Using CP2K and PBE+D3(BJ), we calculated the minimum direct gap and ionisation energy for 12 films with (11-20) faces, and the table shows the results. These calculations start from structures that had already been relaxed with another method, PBE.

```
crystal           crystal structure    film  minimum direct gap (eV)  ionisation energy (eV)
Cs2O(11-20)                    R-3m   4.3 Å                    0.789                    2.08
GaIn4Sb5(11-20)                 R3m   9.3 Å                    0.728                    4.57
AlIn2As3(11-20)                P3m1   8.5 Å                    1.121                    4.97
Ga2CS(11-20)                    R3m   7.0 Å                    1.110                    5.20
In4CdAs4S(11-20)                R3m   4.3 Å                    1.565                    5.23
AlGaPN(11-20)                   R3m   5.3 Å                    0.836                    5.26
Al3As2P(11-20)                 P3m1   6.0 Å                    0.418                    5.50
GaIn4P5(11-20)                  R3m   4.2 Å                    2.003                    5.64
ZnCdSe2(11-20)                 P3m1   8.4 Å                    1.731                    5.87
ZnHgS2(11-20)                   R3m   4.0 Å                    1.885                    5.99
AlGaO3(11-20)                   R-3   7.4 Å                    2.168                    7.14
CsBiF6(11-20)                   R-3  12.4 Å                    2.667                    9.52
```

Look down the table and a trend appears: crystals whose minimum direct gap is larger usually have an ionisation energy that is higher. Not every crystal fits. AlIn2As3(11-20) has a minimum direct gap of 1.121 eV and Al3As2P(11-20) one of 0.418 eV, so the minimum direct gap of AlIn2As3(11-20) is larger. Yet the ionisation energy of AlIn2As3(11-20) is lower: 4.97 eV against 5.50 eV. Of all the crystals here, CsBiF6(11-20) has the largest minimum direct gap (2.667 eV) and Al3As2P(11-20) the smallest (0.418 eV).